For 12 crystals that contain gallium, we calculated the volume per atom and formation energy with PET-MAD-S 1.6, using UPET, and collect the results in the following table. The mean atomic mass in the table is not a result of the calculations. It follows directly from the chemical formula.

```json
[
  {"crystal": "GaInSbAs (Pm)", "volume per atom (Å³)": 28.647, "formation energy (eV/atom)": -0.2745, "mean atomic mass (u)": 95},
  {"crystal": "Sc2AlGa3As6 (P31m)", "volume per atom (Å³)": 24.888, "formation energy (eV/atom)": -0.6153, "mean atomic mass (u)": 65},
  {"crystal": "GaIn3P4 (Cm)", "volume per atom (Å³)": 24.300, "formation energy (eV/atom)": -0.3929, "mean atomic mass (u)": 67},
  {"crystal": "GaIn2P3 (Cmcm)", "volume per atom (Å³)": 23.099, "formation energy (eV/atom)": -0.0973, "mean atomic mass (u)": 65},
  {"crystal": "GaAlAs2 (F-43m)", "volume per atom (Å³)": 22.880, "formation energy (eV/atom)": -0.5299, "mean atomic mass (u)": 62},
  {"crystal": "Ga5SbP4 (Imm2)", "volume per atom (Å³)": 21.711, "formation energy (eV/atom)": -0.4265, "mean atomic mass (u)": 59},
  {"crystal": "GaInS3 (R3c)", "volume per atom (Å³)": 20.173, "formation energy (eV/atom)": -0.6940, "mean atomic mass (u)": 56},
  {"crystal": "GaInCu2S4 (I-4)", "volume per atom (Å³)": 19.912, "formation energy (eV/atom)": -0.6972, "mean atomic mass (u)": 55},
  {"crystal": "Al2Ga2As2PN (Pm)", "volume per atom (Å³)": 19.005, "formation energy (eV/atom)": -0.4242, "mean atomic mass (u)": 49},
  {"crystal": "GaW4S8 (F-43m)", "volume per atom (Å³)": 17.735, "formation energy (eV/atom)": -0.8231, "mean atomic mass (u)": 82},
  {"crystal": "Y3Sc6GaN10 (Amm2)", "volume per atom (Å³)": 12.346, "formation energy (eV/atom)": -1.8791, "mean atomic mass (u)": 37},
  {"crystal": "Y2ScAlGaN5 (Cm)", "volume per atom (Å³)": 11.870, "formation energy (eV/atom)": -1.4311, "mean atomic mass (u)": 39}
]
```

Of all entries, GaIn2P3 shows the highest formation energy, at -0.0973 eV/atom, while Y3Sc6GaN10 shows the lowest formation energy, at -1.8791 eV/atom. In most cases, a larger volume per atom goes together with a higher formation energy. Sc2AlGa3As6 is an exception to this trend: its volume per atom is larger than that of Al2Ga2As2PN (24.888 Å³ against 19.005 Å³), yet its formation energy is lower (-0.6153 eV/atom against -0.4242 eV/atom). The 3 crystals that contain scandium have a mean formation energy of -1.3085 eV/atom, compared with -0.4844 eV/atom for the remaining crystals.